Each of the 15 films with (10-10) faces in the table has its work function and density of states near the Fermi level listed, as calculated with r2SCAN in VASP. Structural relaxation was done beforehand, with PBE.

```
crystal	crystal structure	film	work function (eV)	DOS within 0.2 eV of the Fermi level (states/eV per atom)
K(10-10)	P6_3/mmc	12.2 Å	2.342	0.75
HfTa2O6(10-10)	P-3m1	12.6 Å	3.045	0.36
YRe2(10-10)	P6_3/mmc	14.1 Å	3.177	0.68
YMgTl(10-10)	P-62m	6.5 Å	3.264	1.10
TaN(10-10)	P-62m	15.1 Å	3.713	0.30
Zr2HfN3(10-10)	P-3m1	11.2 Å	3.811	0.34
TaW2(10-10)	P-3m1	3.9 Å	4.356	1.09
VMoN2(10-10)	P-3m1	7.3 Å	4.430	0.64
Al6Cu2Ru(10-10)	P-3m1	10.6 Å	4.453	0.45
NbReSi(10-10)	P-62m	17.8 Å	4.500	0.51
Ta2NbN3(10-10)	P-62c	13.6 Å	4.532	0.31
AlIn2P3(10-10)	P-3m1	9.9 Å	4.543	0.21
YAuSn(10-10)	P6_3mc	12.2 Å	4.576	0.42
TaReW(10-10)	–	8 Å, Re at the surface	4.718	0.81
Pd(10-10)	–	14 Å, Pd at the surface	5.192	2.03
```

In this table, the work function and the density of states near the Fermi level are not related in any clear way. The density of states near the Fermi level ranges from 0.21 states/eV per atom for AlIn2P3(10-10) up to 2.03 states/eV per atom for Pd(10-10).